### Results: mean nearest-neighbour distance and band gap for crystals that contain oxygen

I ran LDA calculations in SIESTA 5.4.2 for 11 crystals that contain oxygen and collected their mean nearest-neighbour distance and band gap in the table below.

```
crystal            mean nearest-neighbour distance (Å)  band gap (eV)
HfTiO4 (P2_12_12)                                 1.93          2.790
MgSnO2 (R3m)                                      2.05          0.000
SrZrAl2O6 (I-42m)                                 1.96          2.778
Sr2CrO4 (I4/mmm)                                  2.05          0.000
TiO2 (P2_1/c)                                     1.91          2.107
ZnHgO2 (R3m)                                      1.98          0.000
RbAlC2O6 (R-3)                                    1.50          4.494
Sr2RuSnO6 (C2/m)                                  2.08          0.000
Mg2GeSe2O2 (Cm)                                   2.01          0.262
HfSiO4 (Cmmm)                                     1.83          1.668
ZnAlAuO4 (R3m)                                    1.94          0.000
```

Similar mean nearest-neighbour distance does not mean similar band gap here: SrZrAl2O6 (1.96 Å, 2.778 eV) and ZnHgO2 (1.98 Å, 0.000 eV). As a rule in this table, a larger mean nearest-neighbour distance goes together with a smaller band gap.

An exception is Mg2GeSe2O2: its mean nearest-neighbour distance is larger than that of ZnAlAuO4 (2.01 Å against 1.94 Å), yet its band gap is larger (0.262 eV against 0.000 eV). Taking only the 3 crystals that contain aluminium, I get a mean band gap of 2.424 eV, against 0.853 eV for all other entries.

These calculations do not tell me whether all of these crystals can be made. Some of them exist only on paper.